Listed below are 8 point defects in crystals that contain aluminium with their maximum shift of a host atom, outward shift of the neighbours and defect formation energy, all calculated with PBE using VASP.

| crystal | crystal structure | defect | max. shift of a host atom (Å) | mean outward shift of neighbours (Å) | defect formation energy (eV) |
|---|---|---|---|---|---|
| Ti4AlMo2Sn | R-3m | Al-on-Sn antisite, cell of 32 atoms | 0.057 | -0.1 | -0.253 |
| AlInSbAs | R3m | Al-on-In antisite, cell of 28 atoms | 0.150 | -0.1 | -0.235 |
| MgAl2Ir | Heusler | Mg-on-Al antisite, cell of 32 atoms | 0.074 | 0.0 | 0.381 |
| YScAlN3 | P3m1 | N vacancy (next to 3 Al and 3 Y), cell of 23 atoms | 0.109 | 0.1 | 3.044 |
| Al2Ru | I4/mmm | Ru-on-Al antisite, cell of 27 atoms | 0.286 | 0.0 | 3.743 |
| Al4Ga3As7 | R3m | As vacancy (site 7 of 7), cell of 41 atoms | 0.404 | -0.3 | 3.832 |
| Al4PN3 | Pm | Al vacancy (site 4 of 4), +1.5% biaxial strain in the (001) plane, cell of 31 atoms | 0.502 | 0.4 | 6.159 |
| Al2Ga3InN6 | Cm | Al vacancy (site 1 of 2), cell of 35 atoms | 0.309 | 0.2 | 8.974 |

The largest maximum shift of a host atom in the table belongs to the Al vacancy in Al4PN3, at 0.502 Å, and the smallest to the Al-on-Sn antisite in Ti4AlMo2Sn, at 0.057 Å. As a tendency, the defect formation energy increases with the maximum shift of a host atom. Compared with the Mg-on-Al antisite in MgAl2Ir, the Al-on-In antisite in AlInSbAs goes against the tendency. Its maximum shift of a host atom is larger (0.150 Å against 0.074 Å), but its defect formation energy is lower (-0.235 eV against 0.381 eV).